Calculated with PBE in GPAW, the degree of spin polarisation near the Fermi level and density of states near the Fermi level of 10 crystals that contain iron are collected in the table below. Relaxation of the crystal structures had been carried out with PBEsol beforehand.

| crystal | structure | degree of spin polarisation (%) | DOS within 0.2 eV of the Fermi level (states/eV per atom) |
|---|---|---|---|
| FeBiS3 | R3m | 53 | 0.7 |
| Mn2Zn4FePt | Pmmm | 49 | 0.6 |
| FeCo | P2_1/m | 63 | 0.9 |
| CrAl2FeGe2 | P-4m2 | 28 | 0.4 |
| TiFeO3 | R-3 | 100 | 0.4 |
| FeCu2WSb2 | P4mm | 9 | 0.7 |
| Mn2FePd3 | Pmmm | 58 | 0.7 |
| Sr2CaFeO4 | Pmmm | 28 | 0.2 |
| Fe2CoNi5 | P4/mmm | 50 | 0.6 |
| FeCo3Cu3Mo | P-4m2 | 29 | 1.0 |

Sorting by density of states near the Fermi level does not bring the degrees of spin polarisation near the Fermi level into any recognisable pattern. Degree of spin polarisation near the Fermi level ranges from 9 % for FeCu2WSb2 up to 100 % for TiFeO3.